# The mean nearest-neighbour distance and effective electron mass of crystals that contain fluorine as calculated

Below are 9 crystals that contain fluorine with their mean nearest-neighbour distance and effective electron mass. All values are calculated, with PBE+D3(BJ) in the unnamed plane-wave code.

```
crystal    structure  mean nearest-neighbour distance (Å)  electron mass (mₑ)
CdHgH3F         Amm2                                 1.78                0.32
GeSnF8          C2/m                                 1.87                0.67
GePbF8          C2/m                                 1.90                0.90
AlAuF4          Cmmm                                 1.92                0.78
ScAuF4          Cmmm                                 2.09                0.75
SnBr2F2         Cmmm                                 2.26                0.39
LuCuCl2F2       P4mm                                 2.30                0.38
YCuCl2F2        P4mm                                 2.30                0.43
KF         rock salt                                 2.67                0.55
```

I see no clear relation between the mean nearest-neighbour distance and the effective electron mass in this table. In this table the largest effective electron mass belongs to GePbF8, with 0.90 mₑ, and the smallest effective electron mass to CdHgH3F, with 0.32 mₑ.